### Computed volume per atom and minimum direct gap for a set of crystals of space group R-3m that contain oxygen

For 10 crystals of space group R-3m that contain oxygen, the volume per atom and minimum direct gap listed here were obtained from calculations with rSCAN, carried out in VASP.

| crystal | volume per atom (Å³) | minimum direct gap (eV) |
|---|---|---|
| KLaO2 | 18.462 | 4.24 |
| InAgO2 | 14.758 | 1.50 |
| K2MgC2O6 | 11.849 | 4.77 |
| NaScO2 | 11.609 | 5.21 |
| ZrHfO4 | 10.774 | 4.22 |
| ZrTiO4 | 10.093 | 2.13 |
| ZrGeO4 | 10.014 | 2.55 |
| MgZnO2 | 9.459 | 3.73 |
| LiAlO2 | 7.931 | 7.74 |
| LiCoO2 | 7.921 | 1.86 |

At the upper end of the range in volume per atom stands KLaO2, with 18.462 Å³. At the lower end stands LiCoO2, with 7.921 Å³. Within this set of crystals, the minimum direct gap shows no evident dependence on the volume per atom. A similar volume per atom, 7.931 Å³ for LiAlO2 and 7.921 Å³ for LiCoO2, is accompanied here by a distinct difference in minimum direct gap, 7.74 eV as compared with 1.86 eV.